Computed surface energy and mean nearest-neighbour distance for films with (11-20) faces that contain titanium

We used UPET with PET-OMat-S to calculate the surface energy and mean nearest-neighbour distance of 14 films with (11-20) faces that contain titanium. The table shows the values.

| crystal | crystal structure | film | surface energy (J/m²) | mean nearest-neighbour distance (Å) |
|---|---|---|---|---|
| Ti(11-20) | P6/mmm | 9.0 Å | 1.8 | 2.668 |
| ZrTiGe2(11-20) | P-6m2 | 4.0 Å | 1.6 | 2.618 |
| Ti2Al3Co3(11-20) | R3m | 6.9 Å | 1.3 | 2.494 |
| HfTiSbP(11-20) | P6_3mc | 5.6 Å | 1.4 | 2.483 |
| Ti4AlCdC2(11-20) | P-6m2 | 6.1 Å | 2.1 | 2.226 |
| TiAl2W3C2(11-20) | P3m1 | 7.5 Å | 2.5 | 2.223 |
| Ti2AlN(11-20) | P6_3/mmc | 6.0 Å | 2.2 | 2.183 |
| Ti4AlCoN2(11-20) | P-6m2 | 7.3 Å | 2.0 | 2.146 |
| TiV3Al2C2(11-20) | P3m1 | 4.4 Å | 2.6 | 2.138 |
| TiTaC2(11-20) | R-3m | 7.8 Å | 3.3 | 2.128 |
| TiWC2(11-20) | R-3m | 6.0 Å | 2.6 | 2.075 |
| TiN(11-20) | WC type | 7.2 Å | 2.1 | 2.032 |
| TiMoN(11-20) | P3m1 | 7.5 Å | 2.6 | 2.022 |
| HfTiVN3(11-20) | P3m1 | 7.7 Å | 2.3 | 2.014 |

The surface energy tends to fall as the mean nearest-neighbour distance rises. Compare TiTaC2(11-20) and HfTiVN3(11-20). The mean nearest-neighbour distance is 2.128 Å for TiTaC2(11-20) and 2.014 Å for HfTiVN3(11-20). The surface energy of TiTaC2(11-20), 3.3 J/m², is nevertheless higher than that of HfTiVN3(11-20), 2.3 J/m².